Point defects in crystals that contain silicon: calculated maximum shift of a host atom, gap between filled and empty levels and defect formation energy

What follows is a table of 13 point defects in crystals that contain silicon with their maximum shift of a host atom, gap between filled and empty levels and defect formation energy, each value calculated with PBEsol in VASP 6.6.1.

```
crystal     crystal structure                                               defect  max. shift of a host atom (Å)  gap between filled and empty levels (eV)  defect formation energy (eV)
Si3N4                  P6_3/m                     H interstitial, cell of 29 atoms                            0.2                                     0.000                           3.6
Li4Mg2SiSn               Cmm2    Mg-on-Li antisite (site 1 of 5), cell of 32 atoms                            0.2                                     0.000                           0.9
ZrSiTe                 P4/nmm                  Si-on-Te antisite, cell of 24 atoms                            0.1                                     0.000                           1.3
Si5Ge                    C2/m                         Ge vacancy, cell of 23 atoms                            0.8                                     0.404                           3.0
Si5GeN8                    Cc            N vacancy (site 4 of 8), cell of 27 atoms                            0.2                                     0.432                           5.4
Si4SnC5                   I-4  C vacancy (next to 3 Si and 1 Sn), cell of 29 atoms                            0.3                                     0.442                           3.2
Mg2SiGeO6                  Cm           Mg vacancy (6-fold site), cell of 29 atoms                            1.4                                     0.541                           5.3
Zn2SiGeN4                  Pc    Ge-on-Zn antisite (site 2 of 2), cell of 32 atoms                            0.4                                     0.991                           2.9
Si3Sn3N8                   Pm    Si-on-Sn antisite (site 2 of 3), cell of 28 atoms                            0.4                                     1.630                          −3.9
Si2CSO                     Cc                          O vacancy, cell of 29 atoms                            0.3                                     1.883                           5.0
Si3GeO8                    C2                    Si interstitial, cell of 25 atoms                            1.9                                     2.491                           1.8
HfTiSi2O8                  P3            O vacancy (site 4 of 4), cell of 35 atoms                            0.4                                     2.595                           5.7
LiSiBO4                   I-4                     O interstitial, cell of 36 atoms                            0.4                                     4.186                           2.1
```

I looked for a link between the defect formation energy and the gap between filled and empty levels, but within this table there is none that stands out. No crystal in the table has a defect formation energy above that of the O vacancy in HfTiSi2O8, which is 5.7 eV, or below that of the Si-on-Sn antisite in Si3Sn3N8, which is −3.9 eV.

Each defect is neutral, and its energy is for atoms exchanged with the pure elements.